**Crystals that contain bromine: band gaps**

This file holds band gaps for 8 crystals that contain bromine. The values come from PBE calculations run in Quantum ESPRESSO. Structure relaxation was done with PBEsol prior to the calculations listed here. Note on mean atomic mass: it is derived from the formula alone.

| crystal | band gap (eV) | mean atomic mass (u) |
|---|---|---|
| Cs2BrCl (Heusler) | 5.01 | 95.3 |
| NaBrO3 (P2_13) | 4.51 | 30.2 |
| Cs2IBr (Heusler) | 4.29 | 118.2 |
| LaBr3 (P6_3/m) | 3.02 | 94.7 |
| Tl2BrCl (R-3m) | 2.05 | 131.0 |
| Rb2InAgBr3Cl3 (Fmm2) | 0.44 | 74.0 |
| CsCrBr3 (C2/m) | 0.00 | 84.9 |
| TlSbPBr (R3m) | 0.00 | 109.3 |

Knowing the mean atomic mass of a crystal here does not help predict its band gap.

Expect the PBE band gaps to be smaller than measured values in most cases.